**Computed band gaps of crystals that contain sulfur**

The table below lists the band gaps of 11 crystals that contain sulfur, calculated with rSCAN in Quantum ESPRESSO. Before these calculations, the structures had been relaxed with another method, r2SCAN. Keep in mind that the mean atomic mass is given by the formula. It is not an output of the calculations.

```
crystal       structure  mean atomic mass (u)  band gap (eV)
KAu3S2             C2/m                   116           1.43
CdHgS2           Pca2_1                    94           0.50
ZnAu2SiS4         I-42m                    77           0.59
WS3           ReO3 type                    70           0.00
Rb2S       antifluorite                    68           2.23
NbS           NiAs type                    62           0.00
NbS              I4_1md                    62           0.00
ZrS2             P2_1/c                    52           1.03
LiAuH2S2             Pm                    45           0.97
CaS           rock salt                    36           2.85
ZnCS3              R-3c                    35           0.80
```

The band gap does not follow the mean atomic mass in any clear way here.